The lattice parameter a and Poisson's ratio of crystals of space group Pm-3m that contain silicon, as calculated

The following table holds calculated values of the lattice parameter a and Poisson's ratio for 7 crystals of space group Pm-3m that contain silicon. The calculations were done with SevenNet-0 in SevenNet.

\begin{tabular}{lrr}
\hline
crystal & a (Å) & Poisson's ratio \\
\hline
Ba3SiS & 5.88 & 0.26 \\
Ba3SiO & 5.46 & 0.34 \\
Fe13Si3 & 5.64 & 0.36 \\
Pd3PtSi8 & 5.83 & 0.42 \\
CoPd3Si8 & 5.71 & 0.43 \\
Pd3RuSi8 & 5.77 & 0.46 \\
TiPd3Si8 & 5.86 & 0.49 \\
\hline
\end{tabular}

No clear tendency is found when the lattice parameter a is compared with the Poisson's ratio in this set. The lattice parameter a ranges from 5.46 Å for Ba3SiO to 5.88 Å for Ba3SiS. The mean lattice parameter a is 5.79 Å among the 4 crystals that contain palladium and 5.66 Å among the others.